For 17 crystals that contain lanthanum the calculated volume per atom, elastic constant C33 and entropy at 298 K are given below. The calculations used PET-OMAD-S and were run in UPET 0.3.1.

| crystal | structure | volume per atom (Å³) | C33 (GPa) | entropy at 298 K (J/(K·mol of atoms)) |
|---|---|---|---|---|
| LaNi2Si2 | I4/mmm | 15.84 | 150.57 | 30.1 |
| LaAlGe | I4_1md | 22.92 | 139.09 | 36.1 |
| LaAgSb2 | P4/nmm | 25.47 | 90.94 | 46.6 |
| CsLaS2 | R-3m | 31.43 | 71.86 | 41.8 |
| RbLaSe2 | R-3m | 33.17 | 60.31 | 46.5 |
| LaB2C2 | P4/mbm | 11.45 | 197.36 | 14.2 |
| LaZn5 | P6/mmm | 17.35 | 137.29 | 40.5 |
| RbLaO2 | R-3m | 19.21 | 294.37 | 32.2 |
| LaOF | R-3m | 16.34 | 153.28 | 25.3 |
| RbLaS2 | R-3m | 29.73 | 55.52 | 40.4 |
| KLaS2 | R-3m | 28.26 | 67.91 | 37.4 |
| NaLaS2 | R-3m | 25.00 | 83.44 | 36.8 |
| LaC2 | I4/mmm | 16.57 | 317.27 | 25.5 |
| LaRh2Si2 | I4/mmm | 17.13 | 167.42 | 29.1 |
| KLaO2 | R-3m | 17.97 | 284.40 | 28.7 |
| LaAuSb2 | P4/nmm | 25.27 | 95.91 | 49.4 |
| LaAlSi | I4_1md | 22.25 | 150.48 | 31.6 |

Broadly, a larger volume per atom comes with a higher entropy at 298 K in this table, although the pattern is not strict. Compare LaAlGe and LaZn5: volume per atom 22.92 Å³ and 17.35 Å³, entropy at 298 K 36.1 J/(K·mol of atoms) and 40.5 J/(K·mol of atoms). Here the crystal with the larger volume per atom has the lower entropy at 298 K, against the trend. The highest entropy at 298 K in the table belongs to LaAuSb2 (49.4 J/(K·mol of atoms)), the lowest to LaB2C2 (14.2 J/(K·mol of atoms)). For NaLaS2 36.8 J/(K·mol of atoms), KLaS2 37.4 J/(K·mol of atoms), RbLaS2 40.4 J/(K·mol of atoms), CsLaS2 41.8 J/(K·mol of atoms), only one element changes, moving down a group, and the entropy at 298 K rises throughout.